# Table of density and mean nearest-neighbour distance: crystals that contain gallium

We calculated the density and mean nearest-neighbour distance of 16 crystals that contain gallium with LDA in SIESTA 5.4.2 and give the results in the table. The column for mean atomic mass is taken from the formula alone. Measured volumes are usually a little larger than those from LDA, so the calculated densities are a little high.

```
crystal,structure,density (g/cm³),mean nearest-neighbour distance (Å),mean atomic mass (u)
Al4GaN5,Imm2,3.95,1.882,24.8
GaBP2,P3m1,3.82,2.093,35.6
Al2Ga2AsN3,Cm,4.87,1.984,38.8
GaAlP2,P-4m2,3.29,2.352,39.7
AlGaAsP,R3m,3.95,2.379,50.7
Ga3InS4,P3m1,4.32,2.377,56.5
AlGa2As3,I-4m2,4.82,2.443,65.2
Al3Ga3Sb2As3P,Cm,4.56,2.442,65.8
GaInAsN,Pc,6.10,2.139,68.4
Ga2TeS,R-3m,5.97,2.705,74.8
Ga3In2As5,C2,5.52,2.482,81.3
GaIn6As7,R3,5.64,2.561,91.6
Ga3InTe4,I-42m,6.47,2.837,104.3
GaInSb2,P-4m2,5.75,2.688,107.0
GaInAg2Te4,I-4,6.18,2.669,113.8
SrGa2Pt3,P6/mmm,12.68,2.662,135.4
```

No crystal here has a mean nearest-neighbour distance above that of Ga3InTe4, which is 2.837 Å, and none has one below that of Al4GaN5, which is 1.882 Å. As a tendency, the crystals with the larger mean nearest-neighbour distances are also those with the higher mean atomic masses, with some exceptions. Compare AlGaAsP and GaInAsN: the mean nearest-neighbour distance is 2.379 Å for AlGaAsP and 2.139 Å for GaInAsN, while the mean atomic mass is 50.7 u and 68.4 u. So here the larger mean nearest-neighbour distance goes with the lower mean atomic mass.